For 11 crystals of two elements, the density, band gap and volume per atom were computed with r2SCAN+D3(BJ) using GPAW, and the results are given in the table.

| crystal | structure | density (g/cm³) | band gap (eV) | volume per atom (Å³) |
|---|---|---|---|---|
| LiH | rock salt | 0.8 | 3.6 | 7.801 |
| AlCl3 | R-3 | 2.5 | 6.0 | 21.810 |
| SrMg | CsCl type | 2.6 | 0.0 | 36.198 |
| RbBr | rock salt | 3.4 | 5.0 | 40.420 |
| CuS | zinc blende | 4.7 | 0.0 | 17.060 |
| GaS | NiAs type | 4.8 | 0.0 | 17.625 |
| Ge3N4 | P6_3/m | 5.3 | 2.7 | 12.331 |
| PdSe2 | Fd-3m | 6.4 | 0.2 | 22.701 |
| InAg | CsCl type | 9.1 | 0.0 | 20.211 |
| ZnAg | CsCl type | 9.5 | 0.0 | 15.202 |
| TlAg | CsCl type | 11.7 | 0.0 | 22.105 |

At 40.420 Å³, RbBr has the largest volume per atom in the table, and LiH, at 7.801 Å³, has the smallest. No clear relation between the volume per atom and the band gap is apparent in this table. A similar volume per atom, 21.810 Å³ for AlCl3 and 22.105 Å³ for TlAg, does not imply a similar band gap here, since the values are 6.0 eV and 0.0 eV.